# Calculated shear modulus and volume per atom of crystals of space group P4/mmm

Using SevenNet 0.13.0, the shear modulus and volume per atom of 20 crystals of space group P4/mmm were calculated with SevenNet-0. The results are tabulated below.

| crystal | shear modulus (GPa) | volume per atom (Å³) |
|---|---|---|
| Rb2IBr | 5.47 | 41.0 |
| CdPbSe2 | 23.83 | 27.0 |
| CeLuSn6 | 7.88 | 26.2 |
| PbSnS2 | 21.38 | 26.0 |
| ScAl2GaSb4 | 17.38 | 24.6 |
| Ba2GaAuO4 | 39.59 | 17.1 |
| Hf2CoCu | 21.38 | 16.2 |
| Sr2GaAuO4 | 46.43 | 15.1 |
| Ba2NbInO6 | 71.04 | 15.0 |
| Ti2CuRu | 30.04 | 14.7 |
| Ba3Hf2TaO9 | 85.00 | 14.6 |
| NiSiGe | 22.53 | 14.5 |
| Sr2TiBiO6 | 68.90 | 14.5 |
| TiNbPb2O6 | 69.62 | 13.3 |
| Ba2TiRuO6 | 74.94 | 13.3 |
| Mn2FePt | 52.43 | 13.0 |
| Fe5CoCuPt | 26.37 | 12.4 |
| HfGeN2 | 68.14 | 11.8 |
| LaLuGa2O6 | 46.52 | 11.5 |
| Sc2InBN4 | 77.77 | 11.3 |

Crystals with a larger volume per atom mostly have a lower shear modulus. One exception is given by Ba2NbInO6 and Fe5CoCuPt, with values of volume per atom of 15.0 Å³ and 12.4 Å³ and values of shear modulus of 71.04 GPa and 26.37 GPa. Here the crystal with the larger volume per atom, Ba2NbInO6, has the higher shear modulus. A further exception is given by Ba3Hf2TaO9 and LaLuGa2O6: the volume per atom of Ba3Hf2TaO9 is larger (14.6 Å³ against 11.5 Å³), yet its shear modulus is higher (85.00 GPa against 46.52 GPa). The shear modulus is highest for Ba3Hf2TaO9 and lowest for Rb2IBr, with values of 85.00 GPa and 5.47 GPa respectively. The 8 crystals that contain oxygen have a mean shear modulus of 62.76 GPa, against 31.22 GPa for the remaining crystals.